Listed are 9 crystals that contain bromine together with their density, band gap and mean nearest-neighbour distance. The numbers come from calculations with rev-vdW-DF2, run in Quantum ESPRESSO.

| crystal | structure | density (g/cm³) | band gap (eV) | mean nearest-neighbour distance (Å) |
|---|---|---|---|---|
| SiBr4 | P-43m | 3.272 | 3.140 | 2.2159 |
| PbBr2 | R-3m | 5.668 | 2.455 | 3.0626 |
| Ca3SnBr8 | P3m1 | 3.699 | 2.260 | 2.9292 |
| CdGe2Br6 | P-3m1 | 4.612 | 2.167 | 2.8207 |
| SeBr | Aea2 | 4.518 | 0.790 | 2.3897 |
| PdBr2 | R-3m | 6.156 | 0.000 | 2.6517 |
| Pd2PBr | P-6m2 | 6.271 | 0.000 | 2.3891 |
| PdBrCl | P3m1 | 5.459 | 0.000 | 2.5787 |
| ZnPbBiBr | P-6m2 | 7.874 | 0.000 | 2.8959 |

- Averaged over the 3 crystals that contain palladium, the band gap is 0.000 eV, compared with 1.802 eV for the rest.
- Looking down the table, you will see that a smaller band gap mostly comes with a higher density, although not in every case.
- Compare PbBr2 with SeBr. The density is 5.668 g/cm³ for PbBr2 and 4.518 g/cm³ for SeBr, so PbBr2 has the higher density. Even so, its band gap is larger: 2.455 eV against 0.790 eV.